### Computed band gap and effective electron mass, crystals that contain magnesium

This table holds the band gap and effective electron mass of 6 crystals that contain magnesium, calculated with PBEsol in Quantum ESPRESSO. Structure relaxation was done earlier, with LDA. Unlike the other columns, the mean atomic mass follows directly from the formula.

```
crystal,structure,band gap (eV),electron mass (mₑ),mean atomic mass (u)
Mg3ZnS4,P3m1,2.7,0.229,33
Mg4Si3GeN8,P1,3.9,0.341,23
Mg3ZnO4,P3m1,2.2,0.308,25
Mg4SiGe3N8,P1,3.3,0.284,28
Mg3ZnSe4,P3m1,2.0,0.158,57
Mg2SiGeN4,Pc,3.6,0.310,26
```

Of all entries, Mg4Si3GeN8 comes out with the largest effective electron mass (0.341 mₑ). The smallest effective electron mass is that of Mg3ZnSe4, at 0.158 mₑ. On the whole, the effective electron mass is smaller where the mean atomic mass is higher. Mg2SiGeN4 and Mg3ZnO4 go against this. Mg2SiGeN4 has the higher mean atomic mass of the two, 26 u compared with 25 u, but its effective electron mass, 0.310 mₑ, is larger than the 0.308 mₑ of Mg3ZnO4.

With PBEsol, calculated band gaps tend to come out smaller than measured band gaps.